# Crystals that contain selenium and their elastic constants C13

The table below holds 10 crystals that contain selenium. Its columns give the elastic constants C13. The values come from calculations with PET-OMAD-S in UPET. Unlike the other columns, the mean atomic mass is not computed. It is taken from the formula.

| crystal | structure | mean atomic mass (u) | C13 (GPa) |
|---|---|---|---|
| LiAgSe | P4/mmm | 65 | 11.2 |
| Li2TaVSe6 | R3 | 72 | 32.1 |
| Cd4Hg4Te3Se4S | R3m | 124 | 33.2 |
| MgZn2Se3 | P3m1 | 65 | 34.8 |
| Mg2Zn3CdSe5S | P3m1 | 65 | 36.2 |
| Cd4Hg4TeSe4S3 | R3m | 112 | 37.1 |
| Mg8TeSe4S3 | R-3m | 46 | 37.2 |
| Mg2PbSe2S | P-3m1 | 74 | 40.7 |
| Zn4CdSeS4 | R3m | 58 | 41.5 |
| Cd4HgSeS4 | I-4m2 | 86 | 52.4 |

Cd4HgSeS4 has the highest elastic constant C13 here, 52.4 GPa. LiAgSe has the lowest, 11.2 GPa. In this table, knowing the elastic constant C13 of a crystal tells us little about its mean atomic mass. Cd4Hg4TeSe4S3 and Mg8TeSe4S3 have nearly the same elastic constant C13: 37.1 GPa and 37.2 GPa. Their mean atomic mass differs clearly: 112 u against 46 u.